For 8 crystals of space group P31m, the table gives the density, lattice parameter a and band gap calculated with LDA in SIESTA.

| crystal | density (g/cm³) | a (Å) | band gap (eV) |
|---|---|---|---|
| In6AsN5 | 6.82 | 6.3050 | 0.000 |
| Si6Ge5C | 4.02 | 6.4775 | 0.203 |
| SiSn5C6 | 6.50 | 6.0012 | 1.863 |
| GePb6C5 | 9.45 | 6.6541 | 0.000 |
| Si6GeC5 | 3.58 | 5.5366 | 1.457 |
| Ta5SiC6 | 11.41 | 6.2071 | 0.000 |
| Al6AsN5 | 3.63 | 5.6001 | 3.073 |
| MgCd3Cu2O6 | 6.05 | 5.7915 | 0.000 |

Close in density (3.58 g/cm³ and 3.63 g/cm³), Si6GeC5 and Al6AsN5 are clearly apart in band gap (1.457 eV and 3.073 eV). Where the density is higher, the band gap tends to be smaller. Not every pair follows this. For SiSn5C6, the density is higher than for Si6Ge5C (6.50 g/cm³ against 4.02 g/cm³), but the band gap is larger (1.863 eV against 0.203 eV).

As is usual for LDA, the volumes here are likely slightly smaller than measured and the densities slightly higher.